We calculated the change in volume per atom and distance to the site's neighbours of 18 point defects in crystals that contain strontium with PBEsol, using VASP 6.6.1, and the results are listed below.

| crystal | crystal structure | defect | change in volume (%) | mean distance to neighbours (Å) |
|---|---|---|---|---|
| Sr | fcc | Ca-doped, cell of 27 atoms | -1.21 | 4.14 |
| SrZrPd2Sb2 | R3m | 12.5% Au | 1.14 | 2.86 |
| SrCu2Sb2 | P4/nmm | 12.5% Bi | 1.21 | 2.76 |
| SrAl2InSb | P3m1 | 25% Sn | 0.15 | 2.74 |
| SrAgAs | P6_3/mmc | 12.5% Cd | 0.87 | 2.64 |
| SrIn2As2 | P6_3/mmc | Si-doped, cell of 30 atoms | -0.49 | 2.60 |
| SrCo2P2 | I4/mmm | 25% Sb | 8.60 | 2.47 |
| Sr5CdO6 | Pmmm | La-doped, cell of 24 atoms | 2.49 | 2.45 |
| BaSr3F8 | Pm-3m | Lu-doped, cell of 24 atoms | -1.62 | 2.27 |
| Sr2TiRuO6 | I4/m | 16.7% F | 2.54 | 2.14 |
| BaSr3Cu2O6 | C2 | 25% Li | -0.16 | 2.07 |
| Sr3HfTi2O9 | Cmmm | Ga-doped, cell of 30 atoms | 0.15 | 1.99 |
| SrGaSiH | P3m1 | Sn-doped, cell of 36 atoms | 1.67 | 1.98 |
| Sr2NiWO6 | I4/m | V-doped, cell of 40 atoms | -2.32 | 1.89 |
| Sr3V2O8 | R-3m | Ta-doped, cell of 26 atoms | 3.14 | 1.84 |
| SrFeCO2 | P4/mmm | 25% N | -1.31 | 1.83 |
| SrCu2O2 | I4_1/amd | 12.5% N | 0.51 | 1.79 |
| Sr2Co2O5 | P4/mmm | 10% N | 0.23 | 1.76 |

Knowing the change in volume per atom of one of these crystals tells you little about its distance to the site's neighbours. Among these crystals, SrCo2P2 with 25% Sb has the largest change in volume per atom (8.60 %) and V-doped Sr2NiWO6 the smallest (-2.32 %).